Table of distance to the site's neighbours and density of states near the Fermi level: point defects in crystals that contain hafnium

The table lists distance to the site's neighbours and density of states near the Fermi level for 8 point defects in crystals that contain hafnium. All values were calculated with LAK in VASP.

```
crystal    crystal structure                                        defect  mean distance to neighbours (Å)  DOS within 0.4 eV of the Fermi level (states/eV per atom)
Hf2Ti3N5              I4/mmm                                         20% O                            2.206                                                      0.412
Ba2HfRuO6              Fm-3m                                       16.7% N                            2.093                                                      0.098
Zr2Hf5N7                Immm                                       7.14% O                            2.385                                                      0.297
Hf2CN                 P4/mmm                                         25% S                            2.471                                                      0.230
Hf2Ag                 I4/mmm                                        25% Sc                            3.135                                                      0.583
HfGa2Ag               P4/mmm                                        25% Pt                            2.895                                                      0.367
HfC                   I4/mmm  25% P, +1% biaxial strain in the (001) plane                            2.404                                                      0.167
Hf5Ge3              P6_3/mcm                                      8.33% Al                            2.943                                                      0.463
```

Hf2Ag with 25% Sc has the largest distance to the site's neighbours in the table, 3.135 Å. Ba2HfRuO6 with 16.7% N has the smallest, 2.093 Å. Density of states near the Fermi level and distance to the site's neighbours tend to rise together. A higher density of states near the Fermi level usually comes with a larger distance to the site's neighbours. The tendency does not always hold. For Hf2Ti3N5 with 20% O, the density of states near the Fermi level is higher than for Hf2CN with 25% S (0.412 states/eV per atom against 0.230 states/eV per atom), and still its distance to the site's neighbours is smaller (2.206 Å against 2.471 Å). Averaged over the 3 crystals that contain nitrogen, the distance to the site's neighbours comes to 2.354 Å. Over the others it comes to 2.694 Å.